Below you will find 6 crystals that contain aluminium with their Poisson's ratio, Young's modulus and volume per atom, all of them computed with PW91 in GPAW.

```
crystal	structure	Poisson's ratio	Young's modulus (GPa)	volume per atom (Å³)
LuAl3	Cu3Au type	0.1915	145.8	18.4
ScAl3	Cu3Au type	0.1923	157.2	17.3
Ga3AlAs4	P-43m	0.2423	99.9	23.8
GaAl3As4	P-43m	0.2499	100.4	23.6
Al4SbAs3	P-43m	0.2542	92.1	25.0
Al3Rh	Cu3Au type	0.3602	112.4	14.6
```

As a rule, a larger volume per atom goes with a lower Young's modulus in this table, with some exceptions. LuAl3 and Al3Rh go against this. The volume per atom of LuAl3 is larger (18.4 Å³ against 14.6 Å³), but its Young's modulus is higher than that of Al3Rh (145.8 GPa against 112.4 GPa). On average, the volume per atom is 24.1 Å³ for the 3 crystals that contain arsenic and 16.8 Å³ for the remaining ones.